# Mean nearest-neighbour distance, electron affinity and minimum direct gap, films that contain aluminium

The mean nearest-neighbour distance, electron affinity and minimum direct gap of 13 films that contain aluminium were calculated with LDA, using CP2K, and are given in the table.

| crystal | crystal structure | film | mean nearest-neighbour distance (Å) | electron affinity (eV) | minimum direct gap (eV) |
|---|---|---|---|---|---|
| AlTlSeS(11-20) | R3m | 3.7 Å | 2.5046 | 4.359 | 1.587 |
| Al2InSbAs2(100) | Imm2 | 10.5 Å | 2.4918 | 4.462 | 0.943 |
| AlGaSbAs(11-20) | R3m | 8.3 Å | 2.4727 | 4.200 | 1.096 |
| AlGa2As3(010) | Imm2 | 12.1 Å | 2.4190 | 4.322 | 1.359 |
| AlBSb2(11-20) | R3m | 8.1 Å | 2.3353 | 4.518 | 0.695 |
| AlP(10-10) | wurtzite | 10.0 Å | 2.3034 | 4.058 | 1.911 |
| Sc2AlN3(100) | C2/m | 13.8 Å | 2.0580 | 3.934 | 0.520 |
| AlN(001) | rock salt | 6.1 Å | 1.9896 | 1.564 | 3.634 |
| LaAlO3(100) | I4/mcm | 10.8 Å | 1.9546 | 3.057 | 3.499 |
| AlGaPN(11-20) | R3m | 3.5 Å | 1.9238 | 3.494 | 2.762 |
| Sc2Al5Ga3N10(11-20) | – | 8 Å, Sc at the surface | 1.8723 | 2.216 | 2.327 |
| GaAlN2(11-20) | – | 8 Å, Ga at the surface | 1.8519 | 3.760 | 2.079 |
| Al2O3(100) | C2/m | 5.8 Å | 1.7707 | 2.752 | 4.513 |

Mean nearest-neighbour distance is largest for AlTlSeS(11-20) (2.5046 Å) and smallest for Al2O3(100) (1.7707 Å). Crystals with a larger electron affinity mostly have a larger mean nearest-neighbour distance, with some exceptions. GaAlN2(11-20) and AlN(001) go against this: GaAlN2(11-20) has the larger electron affinity (3.760 eV against 1.564 eV) but the smaller mean nearest-neighbour distance (1.8519 Å against 1.9896 Å).